This table collects calculated minimum direct gaps for 12 crystals that contain indium, obtained with HSEsol in VASP 6.6.1. Structure relaxation had been done separately with r2SCAN. The mean atomic mass is fixed by the formula of each crystal.

| crystal | mean atomic mass (u) | minimum direct gap (eV) |
|---|---|---|
| Sc3AlInN5 (R3m) | 34.67 | 2.772 |
| GaIn3Te4 (I422) | 115.57 | 0.516 |
| AlIn2Sb2As (Imm2) | 95.84 | 0.610 |
| Al3InN4 (Pm-3m) | 31.47 | 4.520 |
| YSc3In4N8 (P3m1) | 49.69 | 1.877 |
| Ga2In4As3P3 (P3m1) | 76.37 | 0.691 |
| InCuSeS (Cc) | 72.35 | 0.943 |
| Al2GaInN4 (Pm) | 36.82 | 2.873 |
| YIn2N3 (C2/c) | 60.09 | 1.986 |
| In5As4P (R3m) | 90.48 | 0.407 |
| Y5InN6 (P2/m) | 53.62 | 1.581 |
| YSc2InN4 (I4/mmm) | 43.71 | 1.707 |

The minimum direct gap ranges from 0.407 eV for In5As4P to 4.520 eV for Al3InN4. The minimum direct gap tends to fall as the mean atomic mass rises across the table. YIn2N3 and YSc2InN4 are one exception to this tendency: YIn2N3 has the higher mean atomic mass (60.09 u against 43.71 u), yet its minimum direct gap is larger (1.986 eV against 1.707 eV). The mean minimum direct gap is 2.474 eV for the 7 crystals that contain nitrogen and 0.633 eV for the others.

The calculations say nothing about whether each crystal can actually be made. Several of them are hypothetical.